Crystals of space group Imm2, calculated minimum optical phonon frequency, volume per atom and bulk modulus

Below are calculated values of the minimum optical phonon frequency, volume per atom and bulk modulus for 9 crystals of space group Imm2. The method throughout was PET-OMAD-S, run in UPET 0.3.1. The column of mean atomic mass comes from the chemical formula, not from the calculations.

| crystal | min. optical phonon at Γ (cm⁻¹) | mean atomic mass (u) | volume per atom (Å³) | bulk modulus (GPa) |
|---|---|---|---|---|
| In3BiTe4Se2 | 25 | 122.18 | 28.37 | 47.21 |
| Hg3SeS2 | 21 | 124.14 | 26.44 | 55.02 |
| AlGa4As5 | 59 | 68.05 | 22.76 | 64.27 |
| AlGa2As2P | 72 | 57.87 | 21.88 | 69.89 |
| In2BAsP2 | 70 | 62.89 | 20.75 | 77.73 |
| Al2GaAs2N | 91 | 47.92 | 18.10 | 86.45 |
| In2B3P5 | 75 | 41.69 | 15.99 | 110.00 |
| ZrHf2CN2 | 135 | 81.37 | 11.80 | 241.70 |
| Si4SnC5 | 144 | 29.11 | 11.30 | 193.16 |

Where the bulk modulus is higher, the volume per atom is mostly smaller, though not in every case. ZrHf2CN2 goes against this: its bulk modulus is higher than that of Si4SnC5 (241.70 GPa against 193.16 GPa), yet its volume per atom is larger (11.80 Å³ against 11.30 Å³). Of the crystals listed, ZrHf2CN2 has the highest bulk modulus, at 241.70 GPa, whilst In3BiTe4Se2 has the lowest, at 47.21 GPa.